This table collects distance to the site's neighbours and change in volume per atom for 18 point defects in crystals that contain nitrogen, all obtained from PET-OMat-S calculations in UPET 0.3.1.

| crystal | crystal structure | defect | mean distance to neighbours (Å) | change in volume (%) |
|---|---|---|---|---|
| Hf7TiC4N4 | Pmm2 | Mo-doped, cell of 32 atoms | 2.290 | -1.0 |
| Sc5InN6 | P2/m | Mg-doped, cell of 24 atoms | 2.307 | -0.2 |
| ZrTi3N4 | Cmmm | Mo-doped, cell of 32 atoms | 2.204 | -1.2 |
| Zr4C3N | R-3m | 8.33% B | 2.372 | 0.7 |
| Ge3N4 | I-43d | 6.25% C | 1.911 | 1.0 |
| B2AsN | P-4m2 | S-doped, cell of 32 atoms | 1.946 | -1.2 |
| Sc3Al2N5 | I4/mmm | 20% O | 2.240 | 2.6 |
| Ti3N2O3 | Cm | 16.7% Nb | 2.062 | 2.6 |
| Ta5NbN6 | Cm | Zr-doped, cell of 24 atoms | 2.235 | 1.1 |
| Sc3InN4 | I4/mmm | Sn-doped, cell of 32 atoms | 2.264 | -0.3 |
| Al3Ga5N8 | Cm | Cd-doped, cell of 32 atoms | 2.173 | 2.5 |
| Al3B4N7 | R3m | 14.3% C | 1.939 | 3.7 |
| In3As2N | P3m1 | 25% S | 2.659 | -0.5 |
| Al2PN | R3m | C-doped, cell of 28 atoms | 1.952 | -4.5 |
| Ti3CrN4 | P4/mmm | C-doped, cell of 32 atoms | 2.107 | 0.4 |
| Hf5TiN6 | P-3m1 | Ta-doped, cell of 48 atoms | 2.242 | -0.4 |
| Sc3ZrN4 | Pm-3m | P-doped, cell of 32 atoms | 2.427 | 3.5 |
| Si3N4 | P6_3/m | 16.7% Pb | 2.095 | 9.5 |

The data give no clear link between the change in volume per atom and the distance to the site's neighbours. The extremes of change in volume per atom are 9.5 % for Si3N4 with 16.7% Pb and -4.5 % for C-doped Al2PN.